Crystals that contain gallium: calculated volume per atom and band gap

We calculated volume per atom and band gap for 10 crystals that contain gallium. The method was LDA, and the program was GPAW. The mean atomic mass comes directly from the formula, not from the calculations.

\begin{tabular}{lrrrr}
\hline
crystal & structure & volume per atom (Å³) & band gap (eV) & mean atomic mass (u) \\
\hline
GaInBi2 & P3m1 & 33.373 & 0.00 & 150.6 \\
Ta3Ga2 & P4/mbm & 15.929 & 0.00 & 136.5 \\
AlGaMo6 & Pm-3 & 14.538 & 0.00 & 84.1 \\
GaIn3P4 & P-43m & 23.383 & 0.80 & 67.3 \\
LiGaBr4 & Cmmm & 23.812 & 1.01 & 66.0 \\
Al3GaSbAs3 & R3m & 23.751 & 0.58 & 62.1 \\
Ga3InP4 & I-42m & 21.116 & 1.32 & 56.0 \\
AlGa5PN5 & P3m1 & 12.482 & 0.00 & 39.7 \\
ScGaO3 & R32 & 10.435 & 3.96 & 32.5 \\
GaAl3N4 & P3m1 & 10.588 & 3.51 & 25.8 \\
\hline
\end{tabular}

Of all entries, GaInBi2 has the largest volume per atom (33.373 Å³). ScGaO3 has the smallest (10.435 Å³). The volume per atom and the mean atomic mass tend to rise together. The tendency does not hold for LiGaBr4 and Ta3Ga2. LiGaBr4 has a larger volume per atom (23.812 Å³ vs. 15.929 Å³). Its mean atomic mass is nonetheless lower (66.0 u vs. 136.5 u). A further exception is Al3GaSbAs3 compared with AlGaMo6. The volume per atom of Al3GaSbAs3 is larger: 23.751 Å³ versus 14.538 Å³. Its mean atomic mass is still lower: 62.1 u versus 84.1 u. The mean volume per atom is 25.957 Å³ among the 3 crystals that contain indium. It is 15.934 Å³ among the others. The volumes here come from LDA. They are usually slightly smaller than measured, so the densities are slightly high.